Calculated elastic constant C11 and formation energy for crystals that contain silver

This update covers 13 crystals that contain silver, with the elastic constant C11 and formation energy of each calculated with PET-OMat-S in UPET.

<table>
<tr><th>crystal</th><th>structure</th><th>C11 (GPa)</th><th>formation energy (eV/atom)</th></tr>
<tr><td>Al2AgSn2Sb</td><td>P-6m2</td><td>72</td><td>0.16</td></tr>
<tr><td>InCu2Ag</td><td>F-43m</td><td>93</td><td>0.08</td></tr>
<tr><td>VAg3</td><td>P4/mmm</td><td>95</td><td>0.24</td></tr>
<tr><td>Cu2AgAuSn2</td><td>I4mm</td><td>101</td><td>-0.04</td></tr>
<tr><td>Al2CuAg2</td><td>R3m</td><td>139</td><td>-0.03</td></tr>
<tr><td>TiCu2Ag</td><td>I-4m2</td><td>139</td><td>0.05</td></tr>
<tr><td>TiAgGe</td><td>I4/mmm</td><td>155</td><td>-0.25</td></tr>
<tr><td>CeCo3Ag2</td><td>P6/mmm</td><td>180</td><td>0.14</td></tr>
<tr><td>CoCuAg</td><td>P3m1</td><td>214</td><td>0.28</td></tr>
<tr><td>TaCo2Ag</td><td>Heusler</td><td>222</td><td>0.11</td></tr>
<tr><td>TiAgIr2</td><td>P4/mmm</td><td>316</td><td>-0.29</td></tr>
<tr><td>TaAgN2</td><td>R-3m</td><td>321</td><td>-0.52</td></tr>
<tr><td>Co2AgIr</td><td>P3m1</td><td>328</td><td>0.21</td></tr>
</table>

- At the top end of the formation energy column is CoCuAg (0.28 eV/atom), and at the bottom end is TaAgN2 (-0.52 eV/atom).
- Put side by side, the elastic constant C11 and formation energy values show no clear pattern.
- If we take only the 4 crystals that contain cobalt, their mean formation energy is 0.18 eV/atom, while the rest of the table averages -0.07 eV/atom.